12 films that contain silicon, density of states near the Fermi level and work function. All values calculated with PBEsol in GPAW 26.7.0. The calculations use structures relaxed earlier with LDA.

| crystal | crystal structure | film | DOS within 0.2 eV of the Fermi level (states/eV per atom) | work function (eV) |
|---|---|---|---|---|
| NiSi(100) | Pnma | 10.1 Å | 0.42 | 4.87 |
| Pt4Si2GePb(100) | – | 7 Å, Pb at the surface | 0.38 | 4.48 |
| CoSi2(111) | fluorite | 18.3 Å | 0.47 | 5.13 |
| SiGe2C(11-20) | R3m | 8.8 Å | 0.30 | 4.53 |
| Hf2Si(101) | I4/mcm | 14.0 Å | 0.57 | 3.54 |
| ZrPtSi2(100) | Pmn2_1 | 4.1 Å | 0.48 | 4.50 |
| Pt2SiGe(100) | – | 7 Å, Ge at the surface | 0.39 | 4.90 |
| CoNiSiSn(110) | P4mm | 6.8 Å | 0.68 | 4.55 |
| TiSiGe(010) | C2/c | 8.3 Å | 0.53 | 4.52 |
| ZrPt4Si2Ge(100) | – | 7 Å, Zr at the surface | 0.36 | 4.08 |
| MoSiC2(11-20) | P6_3mc | 7.7 Å | 0.51 | 4.68 |
| TiVSi4(010) | Amm2 | 6.9 Å | 0.50 | 4.58 |

Of the crystals listed, CoNiSiSn(110) has the highest density of states near the Fermi level and SiGe2C(11-20) the lowest. For these crystals, work function and density of states near the Fermi level are not related in any evident way. SiGe2C(11-20) and TiSiGe(010) have nearly the same work function (4.53 eV and 4.52 eV) but clearly different densities of states near the Fermi level (0.30 states/eV per atom and 0.53 states/eV per atom). The mean density of states near the Fermi level is 0.39 states/eV per atom among the 5 crystals that contain germanium and 0.52 states/eV per atom among the others.